# Results for films with (001) faces that contain oxygen: band gap, surface energy and work function

Each row gives the calculated band gap, surface energy and work function for one of 12 films with (001) faces that contain oxygen. The calculations used PBEsol, run in VASP.

<table>
<tr><th>crystal</th><th>crystal structure</th><th>film</th><th>band gap (eV)</th><th>surface energy (J/m²)</th><th>work function (eV)</th></tr>
<tr><td>LaTiO3(001)</td><td>Pnma</td><td>5.5 Å</td><td>0.00</td><td>1.239</td><td>2.6</td></tr>
<tr><td>TiRuO4(001)</td><td>P2_1/c</td><td>9.7 Å</td><td>0.00</td><td>1.334</td><td>5.6</td></tr>
<tr><td>MgZn2O3(001)</td><td>Immm</td><td>4.5 Å</td><td>0.00</td><td>1.861</td><td>5.6</td></tr>
<tr><td>Ca2CuO3(001)</td><td>Immm</td><td>6.0 Å</td><td>0.00</td><td>0.852</td><td>2.7</td></tr>
<tr><td>Na2LiNi3O6(001)</td><td>P-1</td><td>12.4 Å</td><td>0.00</td><td>0.531</td><td>3.5</td></tr>
<tr><td>Ta2CoO6(001)</td><td>P4_2/mnm</td><td>9.0 Å</td><td>0.00</td><td>2.202</td><td>5.4</td></tr>
<tr><td>ZrSnO4(001)</td><td>I4_1/amd</td><td>6.9 Å</td><td>0.00</td><td>2.033</td><td>6.7</td></tr>
<tr><td>WO2(001)</td><td>rutile</td><td>6.7 Å</td><td>0.00</td><td>1.866</td><td>4.1</td></tr>
<tr><td>Sr2CuO3(001)</td><td>Immm</td><td>18.8 Å</td><td>0.00</td><td>0.653</td><td>2.2</td></tr>
<tr><td>VO2(001)</td><td>P4_2/mnm</td><td>7.0 Å</td><td>0.00</td><td>1.440</td><td>4.7</td></tr>
<tr><td>VCr2O6(001)</td><td>P4_2/mnm</td><td>4.3 Å</td><td>0.00</td><td>2.044</td><td>4.6</td></tr>
<tr><td>Ba2RuO4(001)</td><td>I4/mmm</td><td>20.0 Å</td><td>0.00</td><td>0.449</td><td>2.1</td></tr>
</table>

A larger work function generally goes with a higher surface energy. The trend does not hold for TiRuO4(001) against VCr2O6(001). Although TiRuO4(001) has a larger work function, 5.6 eV compared with 4.6 eV, its surface energy of 1.334 J/m² is lower than the 2.044 J/m² of VCr2O6(001). Ta2CoO6(001) shows the highest surface energy of the set, 2.202 J/m², and Ba2RuO4(001) the lowest, 0.449 J/m².